Table of mean nearest-neighbour distance and density for crystals of space group C222 that contain selenium

The following values of mean nearest-neighbour distance and density for 9 crystals of space group C222 that contain selenium are calculated, not measured. The calculations used PBE as implemented in GPAW 26.7.0.

```
crystal       mean nearest-neighbour distance (Å)  density (g/cm³)
Ge2Se6C                                     2.198             3.76
Sn2Se6C                                     2.267             3.82
MgZn4CdSe2S4                                2.417             4.18
ZrHf2TiSe8                                  2.605             5.98
Zn3Te2Se                                    2.623             5.94
Mg3Te2Se                                    2.740             4.01
Cd3Te2Se                                    2.802             6.19
Ge2BiSb3Se8                                 2.831             5.93
Hg3Te2Se                                    2.832             8.37
```

The highest density here belongs to Hg3Te2Se (8.37 g/cm³), and the lowest to Ge2Se6C (3.76 g/cm³). The mean nearest-neighbour distance and the density tend to go up and down together across the table. ZrHf2TiSe8 does not follow this pattern: its density is higher than that of Mg3Te2Se (5.98 g/cm³ against 4.01 g/cm³), yet its mean nearest-neighbour distance is smaller (2.605 Å against 2.740 Å). PBE usually gives volumes slightly larger than measured, and so densities slightly too low.